Calculated distance to the site's neighbours and change in volume per atom for point defects in crystals that contain selenium

So what we're looking at is distance to the site's neighbours and change in volume per atom for 10 point defects in crystals that contain selenium, all calculated with PBE+D3(BJ) in GPAW 26.7.0.

```
crystal    crystal structure                                                                defect  mean distance to neighbours (Å)  change in volume (%)
Al2SeS                 P-6m2  P-doped, −2.25% biaxial strain in the (0001) plane, cell of 32 atoms                            2.320                 −1.32
Al4TeSeS2               P3m1   P-doped, +1.5% biaxial strain in the (0001) plane, cell of 32 atoms                            2.348                 −1.71
Ga3InSe3S               P3m1                                            Zn-doped, cell of 32 atoms                            2.483                 −1.40
SnSeS                   P3m1                                                                25% Nb                            2.585                 −3.80
ZrHfSe2S2               P3m1    As-doped, +1% biaxial strain in the (0001) plane, cell of 24 atoms                            2.660                 −0.70
NbSeS                   P3m1                                                              8.33% In                            2.694                  2.03
Se                    P3_121    Cl-doped, +3% biaxial strain in the (0001) plane, cell of 27 atoms                            2.761                 −0.49
WMoTeSe3                P3m1                                            Sb-doped, cell of 36 atoms                            2.786                 −0.59
VW3Se4S4               P-6m2                                                                 25% I                            2.827                  3.24
TaWSe3S                 P3m1                                            Bi-doped, cell of 24 atoms                            3.027                  1.21
```

The change in volume per atom spans from −3.80 % for SnSeS with 25% Nb up to 3.24 % for VW3Se4S4 with 25% I. A crystal with a larger change in volume per atom here usually also has a larger distance to the site's neighbours, though it isn't a strict rule. Not every crystal fits, though. P-doped Al2SeS has a change in volume per atom of −1.32 % against −3.80 % for SnSeS with 25% Nb, but its distance to the site's neighbours, at 2.320 Å, is smaller than the 2.585 Å of SnSeS with 25% Nb. There is another exception in NbSeS with 8.33% In and Sb-doped WMoTeSe3. Of the two, NbSeS with 8.33% In has the larger change in volume per atom, 2.03 % against −0.59 %, yet its distance to the site's neighbours is smaller than that of Sb-doped WMoTeSe3: 2.694 Å compared with 2.786 Å. The 3 crystals that contain tungsten have a mean change in volume per atom of 1.29 %, and the rest have one of −1.06 %.